## Table of volume per atom, elastic constant C44 and elastic constant C12: crystals of three elements

This table holds the volume per atom, elastic constant C44 and elastic constant C12 of 11 crystals of three elements, calculated with optB88-vdW in CP2K 2026.2.

```
crystal,structure,volume per atom (Å³),C44 (GPa),C12 (GPa)
WMoTe4,P-6m2,27.3,13.56,30.70
WMo3Te8,P-6m2,27.3,13.03,33.42
La2WS6,R-3,22.3,31.71,44.35
ZrPdSn,half-Heusler,22.1,58.98,85.38
CaCdAu2,Heusler,21.5,26.65,61.35
CaCdPd2,Heusler,19.4,43.18,83.14
ReSeS,R3m,19.3,12.71,12.49
Mo2SeS3,P3m1,19.0,14.02,55.07
Ba2HfO4,I4/mmm,17.0,45.86,59.44
PbZrO3,cubic perovskite,14.7,69.71,90.01
HfPbO3,cubic perovskite,14.1,82.27,95.09
```

On the whole, the elastic constant C12 is higher where the elastic constant C44 is higher. WMoTe4 and WMo3Te8 go against this. WMoTe4 has the higher elastic constant C44 of the two, 13.56 GPa compared with 13.03 GPa, but its elastic constant C12, 30.70 GPa, is lower than the 33.42 GPa of WMo3Te8. Averaged over the 3 crystals that contain oxygen, the elastic constant C44 is 65.95 GPa. For the rest it is 26.73 GPa. HfPbO3 has the highest elastic constant C44 in the table, 82.27 GPa, and ReSeS has the lowest elastic constant C44, 12.71 GPa.